**Magnesium-doped crystals and their change in volume per atom and substitution energy**

For 9 magnesium-doped crystals we compute the change in volume per atom and substitution energy with PBEsol, using VASP, and collect the results in the table below.

| crystal | crystal structure | defect | change in volume (%) | substitution energy (eV) |
|---|---|---|---|---|
| NaHO | P2_1/m | Mg-doped, cell of 24 atoms | 25.77 | -0.5 |
| Si3C | R3m | Mg-doped, cell of 28 atoms | 2.71 | -1.0 |
| Al2InAs3 | P3m1 | Mg-doped, −1% biaxial strain in the (0001) plane, cell of 24 atoms | 1.14 | 0.5 |
| LiTaO3 | R3c | Mg-doped, cell of 40 atoms | 1.11 | 0.3 |
| Al2GaInN4 | Pm | Mg-doped, cell of 32 atoms | 0.69 | 1.2 |
| Ga4PN3 | P3m1 | Mg-doped, cell of 32 atoms | 0.32 | -1.2 |
| Na3Sb | P6_3/mmc | Mg-doped, cell of 24 atoms | -0.24 | 1.0 |
| Al3In2AsP4 | R3m | Mg-doped, cell of 40 atoms | -0.41 | 0.2 |
| InN | wurtzite | Mg-doped, cell of 36 atoms | -0.92 | -0.1 |

The data reveal no systematic link between the substitution energy and the change in volume per atom. If we separate the 3 crystals that contain aluminium from the rest, their mean substitution energy is 0.6 eV, against -0.2 eV for the remainder. The defect energies refer to neutral defects, with atoms exchanged against the pure elements.